## Calculated band gap, electron affinity and ionisation energy of films that contain sodium

For 7 films that contain sodium, band gap, electron affinity and ionisation energy were calculated with PBE0@PBE in GPAW 26.7.0 and are tabulated below. All crystal structures had been relaxed with PBEsol before these calculations.

| crystal | crystal structure | film | band gap (eV) | electron affinity (eV) | ionisation energy (eV) |
|---|---|---|---|---|---|
| NaC(110) | I4_1/acd | 11.8 Å | 5.180 | 1.083 | 6.263 |
| Na3SbSe4(001) | I-43m | 18.5 Å | 2.683 | 3.950 | 6.633 |
| NaTaO3(11-20) | R3c | 11.0 Å | 5.528 | 2.577 | 8.105 |
| NaSbTe2(11-20) | R-3m | 6.5 Å | 1.096 | 3.748 | 4.844 |
| NaPF6(001) | Fm-3m | 3.9 Å | 10.148 | 1.260 | 11.408 |
| NaInTe2(101) | I4/mcm | 8.1 Å | 2.437 | 3.320 | 5.756 |
| NaS(10-10) | P-62m | 11.0 Å | 2.154 | 2.594 | 4.748 |

The band gap spans from 1.096 eV for NaSbTe2(11-20) to 10.148 eV for NaPF6(001). Where the ionisation energy is higher, the band gap is usually larger too. An exception: Na3SbSe4(001) has the higher ionisation energy (6.633 eV against 6.263 eV for NaC(110)) but a smaller band gap (2.683 eV against 5.180 eV).